We used VASP 6.6.1 with PBEsol to calculate the maximum zone-centre phonon frequency without LO shift and electronic permittivity of 9 crystals that contain niobium, and the table summarizes what came out.

```
crystal    structure  max. phonon at Γ, no LO shift (cm⁻¹)  electronic relative permittivity
LiNb2HO6          R3                                1231.2                             6.283
NbVO5             Cm                                 964.1                             5.787
NaNbO3          Cmcm                                 902.5                             6.285
MgTaNbO6     P-42_1m                                 870.2                             5.561
K2NbSbO6       Fm-3m                                 852.7                             4.848
NbAlO4          Pbcn                                 840.4                             5.522
K3Ta2NbO9     P4/mmm                                 829.8                             5.855
Ba2ScNbO6       Amm2                                 735.4                             5.166
Li3NbS4        P-43m                                 482.9                             3.142
```

NaNbO3 stands out with the highest electronic permittivity, 6.285, whereas the lowest value, 3.142, is found for Li3NbS4. There is a general tendency for the maximum zone-centre phonon frequency without LO shift to be higher where the electronic permittivity is higher.

K3Ta2NbO9 and MgTaNbO6 go against this tendency: with an electronic permittivity of 5.855, K3Ta2NbO9 exceeds MgTaNbO6 (5.561) in this respect, yet its maximum zone-centre phonon frequency without LO shift, 829.8 cm⁻¹, is lower than that of MgTaNbO6, 870.2 cm⁻¹. A similar electronic permittivity, 6.283 for LiNb2HO6 and 6.285 for NaNbO3, does not mean a similar maximum zone-centre phonon frequency without LO shift here: the values are 1231.2 cm⁻¹ and 902.5 cm⁻¹.